Calculated values of mean nearest-neighbour distance and formation energy across crystals that contain fluorine

What follows is a table of mean nearest-neighbour distance and formation energy for 12 crystals that contain fluorine, computed with SevenNet 0.13.0 at the SevenNet-0 level. The mean atomic mass is included for reference and comes from the formula, not from the calculations.

| crystal | structure | mean nearest-neighbour distance (Å) | mean atomic mass (u) | formation energy (eV/atom) |
|---|---|---|---|---|
| CaLiAlF6 | P-31c | 1.91 | 20.89 | -3.5580 |
| BaHfO2F2 | R3m | 2.21 | 64.30 | -3.4243 |
| CsPbF3 | I4/mcm | 2.60 | 79.42 | -2.5171 |
| GaCuF4 | R-3m | 2.06 | 34.88 | -1.8397 |
| BaPbCl2F2 | R-3m | 2.83 | 75.57 | -2.3399 |
| YAgF4 | R-3m | 2.31 | 45.46 | -3.0156 |
| RbCdCO3F | P-6m2 | 1.81 | 39.55 | -1.7651 |
| Li3CuF6 | Pna2_1 | 1.93 | 19.84 | -2.3054 |
| Zr3PbO4F6 | Fm-3m | 2.22 | 47.06 | -3.2763 |
| CsAgF3 | I4/mcm | 2.33 | 59.55 | -1.8457 |
| Rb2PtF6 | P-3m1 | 2.22 | 53.33 | -2.1205 |
| Y4As3F3 | P2/m | 2.38 | 63.74 | -2.3578 |

As a rule, though not without exceptions, the crystals whose mean nearest-neighbour distance is larger are also those whose mean atomic mass is higher. One departure from this trend is YAgF4: its mean nearest-neighbour distance of 2.31 Å is larger than that of BaHfO2F2 (2.21 Å), yet its mean atomic mass, 45.46 u, is lower than the 64.30 u of BaHfO2F2. In addition, the data set shows Li3CuF6 with a larger mean nearest-neighbour distance than RbCdCO3F (1.93 Å and 1.81 Å, respectively), and Li3CuF6 still ends up with a lower mean atomic mass, 19.84 u as opposed to 39.55 u. Among the crystals listed, the largest mean nearest-neighbour distance belongs to BaPbCl2F2 (2.83 Å) and the smallest mean nearest-neighbour distance to RbCdCO3F (1.81 Å).